### Crystals that contain calcium: maximum atomic spin moments

We report calculated maximum atomic spin moments for 8 crystals that contain calcium. Calculations used r2SCAN in VASP 6.6.1. Crystal structures were relaxed beforehand with PBE+U. Unlike the other columns, the mean atomic mass follows from the chemical formula rather than from calculation.

```
crystal             max. spin moment of an atom (μB)  mean atomic mass (u)
CaNi4O6 (Cmcm)                                   1.4                  33.7
CaNi2B2O6 (I-42m)                                1.6                  25.0
Ca2CoF6 (Cmce)                                   2.8                  28.1
Ca2FeNi3O8 (Pc)                                  4.1                  31.4
CaFeF5 (P2_1/c)                                  4.3                  27.3
CaV2Mn2O7 (Cmc2_1)                               4.4                  30.3
Ca7MnPt2O12 (R32)                                4.5                  41.7
Ca2MnF6 (Cmce)                                   4.6                  27.7
```

Mean atomic mass and maximum atomic spin moment show no systematic correlation here.